Silicon-doped crystals: distance to the site's neighbours, change in volume per atom and substitution energy

In this example we look at 14 silicon-doped crystals. For each of them the table gives the distance to the site's neighbours, change in volume per atom and substitution energy, all calculated with r2SCAN using the unnamed code.

\begin{tabular}{lrrrrr}
\hline
crystal & crystal structure & defect & mean distance to neighbours (Å) & change in volume (\%) & substitution energy (eV) \\
\hline
Hf2Ti4C3N3 & Cm & Si-doped, cell of 24 atoms & 2.341 & 4.65 & 3.78 \\
AlGa4P2N3 & R3m & Si-doped, cell of 30 atoms & 2.339 & 4.19 & 3.24 \\
GaInTe2 & I4/mcm & Si-doped, cell of 32 atoms & 2.557 & 0.54 & 1.29 \\
In3AgP2Se2 & P-4m2 & Si-doped, cell of 32 atoms & 2.555 & 0.28 & 1.66 \\
PtS & P4\_2/mmc & Si-doped, cell of 32 atoms & 2.313 & 0.27 & 1.98 \\
Cu3PSe4 & I-42m & Si-doped, cell of 32 atoms & 2.302 & 0.09 & -1.33 \\
GaTe & rock salt & Si-doped, cell of 54 atoms & 2.881 & -0.14 & 1.07 \\
AlGa5As6 & R3 & Si-doped, cell of 24 atoms & 2.406 & -0.15 & 1.78 \\
Nb2AsP & Imm2 & Si-doped, cell of 36 atoms & 2.599 & -0.21 & 1.01 \\
GaIn3As2P2 & R3m & Si-doped, cell of 32 atoms & 2.478 & -0.26 & 1.71 \\
KNa2AsO4 & I-42m & Si-doped, cell of 32 atoms & 1.634 & -0.49 & -1.82 \\
In6SbAs5 & Pm & Si-doped, cell of 24 atoms & 2.577 & -0.51 & 1.66 \\
ZnGeO3 & Pnma & Si-doped, cell of 40 atoms & 1.821 & -1.36 & -2.79 \\
Sc2Ge2O7 & C2/m & Si-doped, cell of 33 atoms & 1.636 & -1.49 & -3.66 \\
\hline
\end{tabular}

Reading down the column, we find that the substitution energy is highest for Si-doped Hf2Ti4C3N3, at 3.78 eV, and lowest for Si-doped Sc2Ge2O7, at -3.66 eV. There is a clear trend between the change in volume per atom and the substitution energy. On the whole, the crystals with a larger change in volume per atom also show a higher substitution energy. We should not expect the rule to hold for every pair. For Si-doped Cu3PSe4 and Si-doped In6SbAs5, the change in volume per atom values are 0.09 % and -0.51 %, so Si-doped Cu3PSe4 has the larger one, but the substitution energy values are -1.33 eV and 1.66 eV, and the substitution energy of Si-doped Cu3PSe4 is lower. We see the same kind of exception when we compare Si-doped GaInTe2 with Si-doped AlGa5As6. The change in volume per atom of Si-doped GaInTe2 is larger, 0.54 % rather than -0.15 %, but its substitution energy is lower, with 1.29 eV for Si-doped GaInTe2 and 1.78 eV for Si-doped AlGa5As6.